### Band gap and lattice parameter a of selected crystals of space group I-4m2

The following table summarizes calculated band gap and lattice parameter a for 8 crystals of space group I-4m2. The calculations employed PBE+D3(BJ) as implemented in SIESTA. The mean atomic mass is not a computed quantity but follows directly from the chemical formula.

```
crystal	mean atomic mass (u)	band gap (eV)	a (Å)
MgZn2O3	33.84	1.6	3.257
Al3As2N	40.80	0.3	3.752
AlIn2P3	58.26	1.4	4.074
Ga3As2N	62.17	0.0	3.791
Zn4CdSe5	76.88	1.2	4.091
In3As2N	84.72	0.0	4.108
AlIn2Sb3	103.65	0.3	4.544
CdHg4Se5	130.96	0.0	4.393
```

A larger band gap is, for the most part, accompanied by a lower mean atomic mass. One departure from the trend concerns AlIn2Sb3 and Ga3As2N: the band gap of AlIn2Sb3 is larger (0.3 eV versus 0.0 eV), yet its mean atomic mass (103.65 u) is higher than that of Ga3As2N (62.17 u). The 3 crystals that contain nitrogen have a mean band gap of 0.1 eV, compared with 0.9 eV for the remaining entries.